# Crystals of space group R-3m: minimum optical phonon frequency and elastic constant C11

The data set covers 6 crystals of space group R-3m. For each crystal it gives minimum optical phonon frequency and elastic constant C11, calculated with PBEsol using VASP.

| crystal | min. optical phonon at Γ (cm⁻¹) | C11 (GPa) |
|---|---|---|
| ZrVN2 | 163.0 | 484.82 |
| CaP2C | 133.9 | 35.88 |
| KLuTe2 | 86.5 | 61.43 |
| AgBiS2 | 69.5 | 117.16 |
| Sr2BN2Cl | 53.9 | 86.59 |
| YAgS2 | 43.1 | 140.68 |

Sorting by minimum optical phonon frequency gives no clear order in elastic constant C11. The minimum optical phonon frequency ranges from 43.1 cm⁻¹ for YAgS2 to 163.0 cm⁻¹ for ZrVN2.